Calculations with r2SCAN, run in the unnamed plane-wave code, gave the mean nearest-neighbour distance, electron affinity and band gap of 17 films with (11-20) faces, which are listed in the table.

```
crystal	crystal structure	film	mean nearest-neighbour distance (Å)	electron affinity (eV)	band gap (eV)
ScAlMgO4(11-20)	R3m	8.2 Å	1.89	1.6	4.30
Al2GaAs2P(11-20)	P3m1	7.9 Å	2.38	4.1	1.51
AlBN2(11-20)	R3m	8.5 Å	1.59	2.2	3.02
BN(11-20)	wurtzite	12.8 Å	1.52	2.3	4.57
ScInS2(11-20)	P6_3/mmc	9.2 Å	2.61	3.0	1.30
Zn5Te3S2(11-20)	R3m	8.2 Å	2.41	3.4	2.30
GaInSbN(11-20)	R3m	7.7 Å	2.14	4.5	0.19
SrCuAs(11-20)	P6_3/mmc	4.2 Å	2.53	2.5	1.08
CoAs2O6(11-20)	P-31m	9.6 Å	1.81	5.4	1.30
CdCN2(11-20)	R-3m	15.9 Å	1.50	2.5	2.53
Li5Ga5Te8S2(11-20)	–	11 Å, S at the surface	2.46	4.2	1.15
Zn2BeSe2S(11-20)	P3m1	5.7 Å	2.24	3.6	2.56
Al2O3(11-20)	R-3	9.6 Å	1.80	3.1	4.48
Ge2Pb3Te5(11-20)	–	11 Å, Ge at the surface	3.04	4.6	0.15
Ga2InAs2P(11-20)	P3m1	8.2 Å	2.43	3.8	1.50
In3AsP2(11-20)	P3m1	10.5 Å	2.55	4.0	1.28
InCuO2(11-20)	R-3m	8.4 Å	1.90	4.0	0.46
```

A larger band gap tended to go with a smaller mean nearest-neighbour distance in this set. The tendency did not hold for ScInS2(11-20) and GaInSbN(11-20). Although the band gap of ScInS2(11-20) was larger (1.30 eV, compared with 0.19 eV), its mean nearest-neighbour distance came out larger (2.61 Å, compared with 2.14 Å). Likewise, InCuO2(11-20) had a mean nearest-neighbour distance of 1.90 Å while Ga2InAs2P(11-20) had one of 2.43 Å, which was larger, even though Ga2InAs2P(11-20) had the larger band gap (1.50 eV against 0.46 eV). In this set, the mean nearest-neighbour distance was largest for Ge2Pb3Te5(11-20), with 3.04 Å, and smallest for CdCN2(11-20), with 1.50 Å. For CoAs2O6(11-20) and In3AsP2(11-20), the band gap was almost the same (1.30 eV and 1.28 eV), while the mean nearest-neighbour distance was clearly different (1.81 Å and 2.55 Å).